### Mean nearest-neighbour distance, ionisation energy and band gap for a set of films with (001) faces that contain oxygen

The following table gathers calculated mean nearest-neighbour distance, ionisation energy and band gap for 11 films with (001) faces that contain oxygen. The calculations were performed in SIESTA at the PBE level.

```
crystal	crystal structure	film	mean nearest-neighbour distance (Å)	ionisation energy (eV)	band gap (eV)
SnO2(001)	–	8 Å, Sn at the surface	2.0515	6.27	0.250
ZnO(001)	rock salt	10.8 Å	2.1437	4.87	0.931
TiO2(001)	–	7 Å, O at the surface	1.9387	6.01	1.625
ZrTiO4(001)	P2/c	10.2 Å	1.9372	5.90	2.307
Ba2SnO4(001)	I4/mmm	6.6 Å	2.3219	3.14	2.428
ZrO2(001)	I4_1/amd	8.1 Å	2.0869	5.59	3.097
HfO2(001)	I4_1/amd	10.6 Å	2.0740	5.68	3.486
MgO(001)	rock salt	17.0 Å	2.1317	5.05	3.826
Ta2ZnO6(001)	C2	5.8 Å	1.8651	5.74	3.857
TaAlO4(001)	C2/m	6.2 Å	1.8824	6.82	4.270
BaWO4(001)	I4_1/a	9.7 Å	1.9620	6.57	4.429
```

A higher ionisation energy tends to go with a smaller mean nearest-neighbour distance in this table. Compare BaWO4(001) with Ta2ZnO6(001). With 6.57 eV against 5.74 eV, BaWO4(001) has a higher ionisation energy, yet its mean nearest-neighbour distance of 1.9620 Å is larger than the 1.8651 Å of Ta2ZnO6(001). No crystal in the table exceeds Ba2SnO4(001) in mean nearest-neighbour distance (2.3219 Å), and none falls below Ta2ZnO6(001) (1.8651 Å).